Calculated volume per atom, elastic constant C33 and elastic constant C11 of crystals that contain copper

The volume per atom, elastic constant C33 and elastic constant C11 of the 9 crystals that contain copper in the following table are calculated values, obtained with PET-OMAD-S as implemented in UPET.

| crystal | volume per atom (Å³) | C33 (GPa) | C11 (GPa) |
|---|---|---|---|
| MgCu2GeSe4 (I-4) | 22.3 | 82.9 | 79.4 |
| ZrZnCu2Se4 (I-4) | 22.5 | 82.9 | 79.4 |
| CuAu2Sn3 (R-3c) | 21.2 | 153.2 | 111.4 |
| AlCuAg (I4mm) | 14.1 | 154.7 | 121.0 |
| Cu4BN2Cl (P4/mmm) | 11.7 | 170.0 | 147.8 |
| Li2CuAs (P6_3/mmc) | 14.6 | 82.1 | 154.1 |
| Hf2Cu (I4/mmm) | 18.2 | 148.5 | 165.9 |
| Cu6AsP (P4/mmm) | 12.1 | 195.9 | 189.3 |
| CuIr (P4/mmm) | 12.9 | 271.1 | 358.2 |

The volume per atom is largest for ZrZnCu2Se4, at 22.5 Å³, and smallest for Cu4BN2Cl, at 11.7 Å³. The volume per atom and the elastic constant C33 tend to move in opposite directions: where the volume per atom is larger, the elastic constant C33 is mostly lower. This is not without exceptions. CuAu2Sn3, whose volume per atom of 21.2 Å³ is larger than that of Li2CuAs (14.6 Å³), has an elastic constant C33 of 153.2 GPa, which is higher than the 82.1 GPa of Li2CuAs. These results say nothing about whether each of the crystals can be made, and several exist only on paper.